Table of distance to the site's neighbours and change in volume per atom for nickel-doped crystals

In the following table, 7 nickel-doped crystals are compared by their distance to the site's neighbours and change in volume per atom, as calculated with rigid-ion Morse in LAMMPS 22 Jul 2025.

```
crystal  crystal structure                      defect  mean distance to neighbours (Å)  change in volume (%)
Mg3MnO4               C2/m  Ni-doped, cell of 48 atoms                            2.121                  -0.7
TiMnO3                 R3c  Ni-doped, cell of 40 atoms                            2.183                  -0.7
MgO              rock salt  Ni-doped, cell of 54 atoms                            2.109                  -0.1
ZnO            zinc blende  Ni-doped, cell of 54 atoms                            1.973                   0.1
MgZn3O4              I-42m  Ni-doped, cell of 32 atoms                            1.976                   0.1
MgZnO2              Pmn2_1  Ni-doped, cell of 32 atoms                            1.976                   0.1
MgZn2O3             Cmc2_1  Ni-doped, cell of 24 atoms                            1.975                   0.1
```

There is a general tendency for the change in volume per atom to be smaller when the distance to the site's neighbours is larger. At 2.183 Å, Ni-doped TiMnO3 has the largest distance to the site's neighbours in the table, and Ni-doped ZnO, at 1.973 Å, has the smallest.